The table below lists net spin moment per atom and density of states near the Fermi level for 12 films with (110) faces. All values are calculated, using LDA in FLEUR MaX-R8.1. Before these runs, the structures were relaxed with a different method, PBEsol.

| crystal | crystal structure | film | net moment per atom (μB) | DOS within 0.2 eV of the Fermi level (states/eV per atom) |
|---|---|---|---|---|
| GdYN2(110) | P4/mmm | 9.8 Å | 1.75 | 0.02 |
| FeRu2Sn(110) | Heusler | 8.7 Å | 0.84 | 1.14 |
| Mn2CdSi(110) | P4/mmm | 7.7 Å | 1.17 | 0.75 |
| Ti2ZnAg(110) | P4/mmm | 4.0 Å | 0.42 | 1.38 |
| AlCo2Pt(110) | – | 8 Å, Pt at the surface | 0.51 | 1.30 |
| CoNi(110) | P4/mmm | 10.3 Å | 1.17 | 1.31 |
| Ni2CuPt(110) | – | 8 Å, Cu at the surface | 0.38 | 1.59 |
| NiPt(110) | P4/mmm | 9.5 Å | 0.38 | 1.87 |
| Fe5Ru2(110) | – | 14 Å, Ru at the surface | 1.54 | 1.17 |
| Co5Pd2(110) | – | 9 Å, Pd at the surface | 1.28 | 1.17 |
| Fe(110) | – | 14 Å, Fe at the surface | 2.14 | 1.13 |
| AlCo2Ru(110) | – | 8 Å, Ru at the surface | 0.49 | 1.34 |

If you sort by density of states near the Fermi level, the net spin moment per atom mostly drops as you go. A higher density of states near the Fermi level tends to mean a smaller net spin moment per atom. The trend breaks for Fe5Ru2(110) and Mn2CdSi(110). Their densities of states near the Fermi level are 1.17 states/eV per atom and 0.75 states/eV per atom, their net spin moments per atom 1.54 μB and 1.17 μB. So Fe5Ru2(110) has the higher density of states near the Fermi level but a larger net spin moment per atom. Compare FeRu2Sn(110) and Fe(110). Their densities of states near the Fermi level are close, 1.14 states/eV per atom and 1.13 states/eV per atom. Their net spin moments per atom, 0.84 μB and 2.14 μB, are clearly apart. The 3 crystals that contain platinum have a mean net spin moment per atom of 0.42 μB. The others average 1.20 μB.